For this report, 6 crystals of space group Cm were studied. Their formation energy, band gap, effective hole mass and effective electron mass, as calculated with PBEsol in Quantum ESPRESSO, are shown in the table.

| crystal | formation energy (eV/atom) | band gap (eV) | hole mass (mₑ) | electron mass (mₑ) |
|---|---|---|---|---|
| Si3SnC4 | 0.092 | 1.9 | 0.665 | 0.36 |
| Al7GaN8 | -1.385 | 3.8 | 0.717 | 0.29 |
| Sc4Al3N7 | -1.680 | 0.6 | 0.424 | 0.35 |
| In7AsP6 | -0.205 | 0.4 | 0.084 | 0.03 |
| ScAl2B5N8 | -0.997 | 2.2 | 2.450 | 0.49 |
| Y3Al5N8 | -1.368 | 1.8 | 1.925 | 0.29 |

Among these crystals, the band gap is largest for Al7GaN8 (3.8 eV) and smallest for In7AsP6 (0.4 eV). The effective hole mass and the band gap seem to follow each other: in most cases, a crystal with a larger effective hole mass also has a larger band gap. An exception is ScAl2B5N8: its effective hole mass is larger than that of Al7GaN8 (2.450 mₑ against 0.717 mₑ), yet its band gap is smaller (2.2 eV against 3.8 eV). In general, PBEsol gives band gaps smaller than those that are measured.